### Mean nearest-neighbour distance and density of crystals of space group Pmc2_1

The mean nearest-neighbour distance and density of 15 crystals of space group Pmc2_1 were calculated with LDA in GPAW 26.7.0, and the results are collected in the following table. Note that the column for the mean atomic mass comes from the formula alone and not from the calculations.

| crystal | mean nearest-neighbour distance (Å) | density (g/cm³) | mean atomic mass (u) |
|---|---|---|---|
| KGe3P3 | 2.453 | 3.5 | 50 |
| Zn2SeS | 2.319 | 5.0 | 60 |
| Cs2GePbI6 | 3.154 | 5.5 | 131 |
| NiPdSiGe | 2.330 | 8.2 | 66 |
| Ni3PtGe4 | 2.335 | 10.2 | 83 |
| AlGaAsP | 2.375 | 4.0 | 51 |
| CoNiSiGe | 2.262 | 7.6 | 55 |
| MgZnSe2 | 2.442 | 4.4 | 62 |
| PdPtSi2 | 2.407 | 10.2 | 89 |
| NbPt2Si3 | 2.438 | 10.6 | 95 |
| GaAlAs2 | 2.435 | 4.6 | 62 |
| ZrHfPb2S6 | 2.545 | 6.6 | 88 |
| PdIrSi2 | 2.394 | 10.4 | 89 |
| VPt2Si3 | 2.414 | 10.5 | 88 |
| GaAlP2 | 2.349 | 3.3 | 40 |

Of all the crystals in the table, NbPt2Si3 has the highest density, 10.6 g/cm³, and GaAlP2 the lowest, 3.3 g/cm³. As a rule, though not without exceptions, a higher mean atomic mass goes together with a higher density in this table.

A case that runs against it is Cs2GePbI6, whose mean atomic mass of 131 u exceeds the 83 u of Ni3PtGe4, while its density of 5.5 g/cm³ is lower than the value for Ni3PtGe4, 10.2 g/cm³. Although the atoms of Cs2GePbI6 are heavier, it is the less dense of the two, because those atoms take up more room: the volume per atom is 39.2 Å³ for Cs2GePbI6, against 13.5 Å³ for Ni3PtGe4. Since density is mean atomic mass divided by volume per atom, the larger volume outweighs the larger mass. Once more the tendency fails for MgZnSe2 and CoNiSiGe. Of the two, MgZnSe2 shows the higher mean atomic mass, 62 u against 55 u, but MgZnSe2's density of 4.4 g/cm³ is lower than the value of 7.6 g/cm³ obtained for CoNiSiGe. The density of MgZnSe2 is lower than that of CoNiSiGe even though MgZnSe2 has the heavier atoms. This is explained by the volume per atom, which is 23.4 Å³ for MgZnSe2 and only 12.0 Å³ for CoNiSiGe. Because density equals mean atomic mass over volume per atom, the extra room taken by each atom of MgZnSe2 more than cancels its extra mass. Although the mean atomic mass of ZrHfPb2S6 (88 u) is close to that of PdIrSi2 (89 u), the two crystals differ clearly in density, with 6.6 g/cm³ and 10.4 g/cm³. The 4 crystals that contain platinum have a mean density of 10.4 g/cm³, while the others average 5.7 g/cm³. It should be kept in mind that such calculations cannot tell us whether every one of these crystals can be made. Some are known only on paper.